Calculated values of the substitution energy, change in volume per atom and distance to the site's neighbours are reported for 11 point defects in crystals that contain tungsten. UPET 0.3.1 was used throughout, with PET-OMAD-S+D3(BJ) as the method.

| crystal | crystal structure | defect | substitution energy (eV) | change in volume (%) | mean distance to neighbours (Å) |
|---|---|---|---|---|---|
| WMoS4 | R3m | V-doped, cell of 24 atoms | -0.263 | -0.9 | 2.3225 |
| W3MoS8 | Imm2 | V-doped, cell of 24 atoms | -0.414 | -0.9 | 2.3256 |
| WSeS | P-6m2 | Nb-doped, cell of 24 atoms | -1.143 | 0.4 | 2.4338 |
| W4SeS7 | P3m1 | P-doped, cell of 48 atoms | 0.732 | -0.4 | 2.4370 |
| WS2 | P6_3/mmc | Cl-doped, cell of 24 atoms | 1.003 | 0.2 | 2.4499 |
| WMo3S8 | Pmm2 | Se-doped, cell of 24 atoms | 0.649 | 1.0 | 2.5008 |
| WMoSe4 | P-6m2 | As-doped, cell of 24 atoms | 1.063 | -0.4 | 2.5491 |
| WMoSeS3 | Pm | Br-doped, cell of 24 atoms | 0.413 | 0.2 | 2.5543 |
| WMoTe2Se2 | P3m1 | Br-doped, cell of 24 atoms | 0.676 | 0.4 | 2.5608 |
| W4Se5S3 | P3m1 | Br-doped, cell of 36 atoms | 1.349 | 0.9 | 2.5821 |
| WTeSe | P-6m2 | Bi-doped, cell of 24 atoms | 1.762 | 1.9 | 2.8024 |

A tendency for the substitution energy to be higher in crystals whose distance to the site's neighbours is larger can be seen in the table. Contrary to this tendency, Br-doped WMoSeS3 has a larger distance to the site's neighbours than P-doped W4SeS7 (2.5543 Å against 2.4370 Å), while its substitution energy is lower (0.413 eV against 0.732 eV). Likewise, Nb-doped WSeS has a larger distance to the site's neighbours than V-doped WMoS4 (2.4338 Å and 2.3225 Å, respectively), yet the substitution energy of Nb-doped WSeS is lower (-1.143 eV compared with -0.263 eV).

The defects are considered in the neutral state, with energies given for exchange of atoms with the pure elements.